Results for point defects in crystals that contain selenium: distance to the site's neighbours and change in volume per atom

Below are distance to the site's neighbours and change in volume per atom for 11 point defects in crystals that contain selenium, as obtained from calculations with PET-OMAD-S in UPET.

| crystal | crystal structure | defect | mean distance to neighbours (Å) | change in volume (%) |
|---|---|---|---|---|
| NiSe2 | Pa-3 | S-doped, cell of 24 atoms | 2.3629 | −0.91 |
| IrSnSe | P2_1/c | P-doped, cell of 36 atoms | 2.4908 | −1.45 |
| ZnSe | wurtzite | I-doped, cell of 36 atoms | 2.7636 | 2.06 |
| InCuSe2 | I-42d | 10% Sb | 2.7644 | 0.92 |
| PdSbSe | P2_13 | S-doped, cell of 24 atoms | 2.5467 | −0.84 |
| BaLiAgGeSe4 | I-4 | Ga-doped, cell of 32 atoms | 2.3905 | −0.20 |
| TiSnSe | P3m1 | 11.1% In | 3.2031 | −0.18 |
| HgPt2Se3 | P-3m1 | Ga-doped, cell of 36 atoms | 2.5301 | 0.65 |
| Zr2SeC | R-3m | Hf-doped, cell of 28 atoms | 2.2778 | −0.20 |
| Cu3SbSe4 | I-42m | 16.7% Pb | 2.8550 | 8.43 |
| BiSb3Te5Se | P1 | I-doped, cell of 30 atoms | 3.2700 | 1.22 |

Crystals with a larger distance to the site's neighbours tend to have a larger change in volume per atom as well. Compared with Hf-doped Zr2SeC, P-doped IrSnSe has a larger distance to the site's neighbours (2.4908 Å against 2.2778 Å) but a smaller change in volume per atom (−1.45 % against −0.20 %), contrary to the tendency.

Mean distance to the site's neighbours: 2.8906 Å for the 3 crystals that contain antimony, 2.5979 Å for the remaining ones. The largest distance to the site's neighbours in the table belongs to I-doped BiSb3Te5Se (3.2700 Å), the smallest to Hf-doped Zr2SeC (2.2778 Å).